### Maximum atomic spin moment and maximum gap near the Fermi level in point defects in crystals that contain oxygen, computed values

Here you find calculated maximum atomic spin moment and maximum gap near the Fermi level for 12 point defects in crystals that contain oxygen. The method is r2SCAN, and the program is VASP 6.6.1. Before these calculations, the structures were relaxed with a different method, PBEsol.

\begin{tabular}{lrrrr}
\hline
crystal & crystal structure & defect & max. spin moment of an atom (μB) & max. gap near the Fermi level (eV) \\
\hline
La3NbO7 & Pnma & Eu-doped, cell of 44 atoms & 5.9 & 2.22 \\
CuCrO2 & C2/m & Pb-doped, cell of 32 atoms & 2.8 & 1.04 \\
GeO2 & rutile & 25\% Fe & 1.7 & 0.43 \\
Al2CuO4 & Imma & Cu vacancy, cell of 27 atoms & 0.9 & 2.26 \\
LiNbO3 & R-3 & Nb vacancy, cell of 39 atoms & 0.9 & 2.36 \\
HfSiO4 & I4\_1/amd & Re-doped, cell of 48 atoms & 0.8 & 2.10 \\
LaScO3 & Pnma & 25\% Ti & 0.8 & 3.37 \\
HfO2 & P2\_1/c & Hf vacancy, cell of 23 atoms & 0.6 & 4.23 \\
Li3PO4 & P-43n & Pb-doped, cell of 32 atoms & 0.6 & 3.24 \\
BaTiO3 & R3m & Rh-doped, cell of 35 atoms & 0.5 & 1.81 \\
LuAlO3 & R3c & Lu vacancy, cell of 39 atoms & 0.4 & 5.96 \\
Na2SO4 & Cmcm & Na vacancy (4-fold site), cell of 27 atoms & 0.1 & 5.96 \\
\hline
\end{tabular}

- As a rule, a larger maximum gap near the Fermi level comes with a smaller maximum atomic spin moment. There may be exceptions.
- The trend is not strict. For the Nb vacancy in LiNbO3 the maximum gap near the Fermi level is 2.36 eV, for Rh-doped BaTiO3 it is 1.81 eV. So the Nb vacancy in LiNbO3 has the larger maximum gap near the Fermi level. But the maximum atomic spin moment of the Nb vacancy in LiNbO3 (0.9 μB) is larger than that of Rh-doped BaTiO3 (0.5 μB).
- For Eu-doped La3NbO7 and the Cu vacancy in Al2CuO4, the maximum gap near the Fermi level is close: 2.22 eV versus 2.26 eV. The maximum atomic spin moment is not close: 5.9 μB versus 0.9 μB.
- The maximum atomic spin moment spans from 0.1 μB for the Na vacancy in Na2SO4 to 5.9 μB for Eu-doped La3NbO7.